## A table of density of states near the Fermi level, net spin moment per atom and degree of spin polarisation near the Fermi level for crystals of space group P6_3/mmc

This table summarizes density of states near the Fermi level, net spin moment per atom and degree of spin polarisation near the Fermi level of 8 crystals of space group P6_3/mmc, as computed at the HISS level with the unnamed code. Geometry relaxation had been carried out with PBEsol before these calculations.

| crystal | DOS within 0.2 eV of the Fermi level (states/eV per atom) | net moment per atom (μB) | degree of spin polarisation (%) |
|---|---|---|---|
| MnNiSi | 0.204 | 1.3 | 23.5 |
| MnNiSn | 0.223 | 1.4 | 8.5 |
| MnPtGe | 0.236 | 1.4 | 9.3 |
| MnGaNi | 0.241 | 1.4 | 15.8 |
| MnRuGe | 0.290 | 1.2 | 34.1 |
| Mn3Si | 0.328 | 2.5 | 11.5 |
| Mn3Ge | 0.354 | 2.6 | 28.8 |
| Mn3Sn | 0.390 | 2.8 | 36.9 |

The largest net spin moment per atom in the table belongs to Mn3Sn (2.8 μB), the smallest to MnRuGe (1.2 μB). Where the net spin moment per atom is larger, the density of states near the Fermi level is usually higher too. For MnNiSn and MnRuGe, the trend is reversed: 1.4 μB against 1.2 μB in net spin moment per atom, but 0.223 states/eV per atom against 0.290 states/eV per atom in density of states near the Fermi level, so the density of states near the Fermi level of MnNiSn is lower. Replacing one element by its heavier group neighbour raises net spin moment per atom each time: Mn3Si 2.5 μB, Mn3Ge 2.6 μB, Mn3Sn 2.8 μB. Crystals that contain nickel (3 in total) have a mean net spin moment per atom of 1.4 μB, against 2.1 μB for the others.